## Point defects in crystals that contain copper and their density of states near the Fermi level, maximum shift of a host atom and outward shift of the neighbours

The table lists the density of states near the Fermi level, maximum shift of a host atom and outward shift of the neighbours of 10 point defects in crystals that contain copper, as calculated with PBEsol in VASP 6.6.1.

```
crystal     crystal structure                                                             defect  DOS within 0.4 eV of the Fermi level (states/eV per atom)  max. shift of a host atom (Å)  mean outward shift of neighbours (Å)
TiCu4As2P2             P4/mmm                          P vacancy (8-fold site), cell of 35 atoms                                                      0.437                           0.82                                 −0.25
CuTe                        –                                Cu vacancy, sheet, cell of 31 atoms                                                      0.350                           0.14                                 −0.08
Cu2Pt                  I4/mmm                                       Pt vacancy, cell of 26 atoms                                                      0.491                           0.24                                 −0.07
Al4Cu                    Immm               Al vacancy (next to 8 Al and 4 Cu), cell of 34 atoms                                                      0.389                           0.61                                 −0.07
Al6CuPt2                P-3m1  Pt-on-Al antisite (next to 6 Al, 3 Cu and 1 Pt), cell of 36 atoms                                                      0.361                           0.16                                 −0.03
Al2Cu                   P-3m1                                       Al vacancy, cell of 26 atoms                                                      0.322                           0.05                                 −0.03
Cu5Pt                    Cmmm                         Cu vacancy (site 2 of 3), cell of 35 atoms                                                      0.355                           0.05                                 −0.02
Cu2AgPd                P4/mmm                                       Cu vacancy, cell of 31 atoms                                                      0.326                           0.09                                 −0.02
AlNiCu                   I4mm                                       Cu vacancy, cell of 26 atoms                                                      0.474                           0.66                                 −0.01
AlCu6Ag7                   Pm                         Cu vacancy (site 6 of 6), cell of 27 atoms                                                      0.294                           0.12                                 −0.01
```

Crystals with a higher density of states near the Fermi level tend to have a larger maximum shift of a host atom as well. An exception is formed by the Cu vacancy in Cu5Pt and the Cu vacancy in AlCu6Ag7: the Cu vacancy in Cu5Pt has the higher density of states near the Fermi level (0.355 states/eV per atom against 0.294 states/eV per atom), yet its maximum shift of a host atom is smaller (0.05 Å against 0.12 Å).